**Tabulated electron affinity, band gap, layer spacing and effective electron mass of sheets that contain oxygen**

This memo reports the electron affinity, band gap, layer spacing and effective electron mass of 6 sheets that contain oxygen. All values were calculated with PBE+D3(BJ) using VASP 6.6.1.

```
crystal      form  electron affinity (eV)  band gap (eV)  layer spacing (Å)  electron mass (mₑ)
Ti2CO2   2 layers                    5.71            1.0              5.963                 0.5
MgH2O2   3 layers                    1.04            3.4              4.611                 0.8
NiO2     2 layers                    7.01            1.0              4.455                 0.9
PtO2     2 layers                    5.43            1.5              4.286                 1.1
LiIO4    4 layers                    6.68            1.8              3.010                 0.7
Hg3B2O6  2 layers                    3.57            3.0              2.364                 0.9
```

In general, crystals with a larger electron affinity have a smaller band gap, although the relation is not strict. The tendency is not followed by LiIO4 and Ti2CO2. Here LiIO4 has the larger electron affinity, 6.68 eV compared with 5.71 eV, while its band gap of 1.8 eV is larger than the value of 1.0 eV for Ti2CO2.